Below are 8 crystals of the CdI2 type. The density and mean nearest-neighbour distance shown for them are vdW-DF-C09 results from SIESTA. Keep in mind that the mean atomic mass is not computed. It is fixed by the formula.

```
crystal	density (g/cm³)	mean atomic mass (u)	mean nearest-neighbour distance (Å)
PtTe2	9.964	150.09	2.72
VTe2	6.813	102.05	2.70
SiTe2	5.665	94.43	2.75
SiSe2	4.824	62.01	2.49
BaSi2	4.268	64.50	2.72
SiS2	2.866	30.74	2.33
CaSi2	2.517	32.08	2.61
MgCl2	2.405	31.74	2.52
```

Now compare the mean nearest-neighbour distance with the mean atomic mass. Crystals whose mean nearest-neighbour distance is larger mostly have a higher mean atomic mass too. This is a tendency, not a strict rule. Not every pair follows this. For SiTe2, the mean nearest-neighbour distance is 2.75 Å, above the 2.72 Å of PtTe2. But the mean atomic mass of SiTe2 is 94.43 u, which is lower than the 150.09 u of PtTe2. Go down a group with one element: SiS2 2.33 Å, SiSe2 2.49 Å, SiTe2 2.75 Å. The mean nearest-neighbour distance climbs steadily along the way.